In the table, calculated values of the minimum optical phonon frequency and lattice parameter c are given for 10 crystals of space group Cmmm that contain sulfur. The calculations were performed with UPET at the PET-OMat-S level.

| crystal | min. optical phonon at Γ (cm⁻¹) | c (Å) |
|---|---|---|
| Ba3HfSn2S9 | -83.8 | 5.035 |
| Sr3HfSn2S9 | -122.5 | 4.955 |
| HfGe3Sn2S9 | -215.1 | 4.872 |
| Mg3PbSe2S2 | -52.8 | 3.964 |
| CaCd2S3 | -112.4 | 3.892 |
| RuSnS4 | -185.2 | 3.753 |
| TiCrS4 | 44.2 | 3.464 |
| HfMoS4 | 50.0 | 3.450 |
| ZrMoS4 | 47.5 | 3.437 |
| VCrS4 | 35.0 | 3.376 |

The highest minimum optical phonon frequency in the table is found for HfMoS4 (50.0 cm⁻¹), and the lowest for HfGe3Sn2S9 (-215.1 cm⁻¹). Crystals with a higher minimum optical phonon frequency tend to have a smaller lattice parameter c. Ba3HfSn2S9 goes against this: its minimum optical phonon frequency is higher than that of RuSnS4 (-83.8 cm⁻¹ against -185.2 cm⁻¹), yet its lattice parameter c is larger (5.035 Å against 3.753 Å). The 4 crystals that contain tin have a mean minimum optical phonon frequency of -151.7 cm⁻¹, while the mean for the others is 1.9 cm⁻¹. Imaginary phonon frequencies are represented in the table by negative numbers. When at least one is found, the structure cannot be regarded as stable in this form.